# Crystals of space group Pm: band gap and effective electron mass

Here are calculated band gap and effective electron mass for 16 crystals of space group Pm. The calculations were done with GLLB-SC in GPAW. The crystal structures were relaxed with PBEsol before these calculations. The mean atomic mass is not a calculated result. It follows from the formula.

| crystal | band gap (eV) | electron mass (mₑ) | mean atomic mass (u) |
|---|---|---|---|
| Cd3HgSeS3 | 1.31 | 0.115 | 89 |
| ZnCdHg2S4 | 1.22 | 0.114 | 88 |
| Zn6Cd2TeSeS6 | 1.38 | 0.176 | 64 |
| Al3InAs4 | 2.15 | 0.321 | 62 |
| MgZnPI | 1.80 | 0.260 | 62 |
| Mg4ZnCdAs4 | 1.21 | 0.085 | 57 |
| Zn4SeS3 | 3.21 | 0.189 | 55 |
| TaNbSb2O10 | 3.39 | 0.581 | 48 |
| HfSi2GeSn2N8 | 3.01 | 0.331 | 47 |
| Al3InP4 | 2.63 | 0.332 | 40 |
| Ga3AlN4 | 3.92 | 0.230 | 37 |
| SiGe5N8 | 4.18 | 0.291 | 36 |
| Si3Ge2SnN8 | 4.28 | 0.375 | 33 |
| Al3InN4 | 3.62 | 0.278 | 31 |
| ZrSi4GeN8 | 4.54 | 0.599 | 28 |
| Si5SnC6 | 1.87 | 0.307 | 28 |

I see a general tendency for a larger effective electron mass to go with a larger band gap. One case against the trend: for Al3InAs4 the effective electron mass is 0.321 mₑ and the band gap is 2.15 eV, for Ga3AlN4 the effective electron mass is 0.230 mₑ and the band gap is 3.92 eV. The larger effective electron mass here comes with the smaller band gap.

The 4 crystals that contain cadmium have a mean effective electron mass of 0.122 mₑ. The others average 0.341 mₑ. Al3InN4 0.278 mₑ, Al3InP4 0.332 mₑ, Al3InAs4 0.321 mₑ: here the effective electron mass shows no steady trend down the group.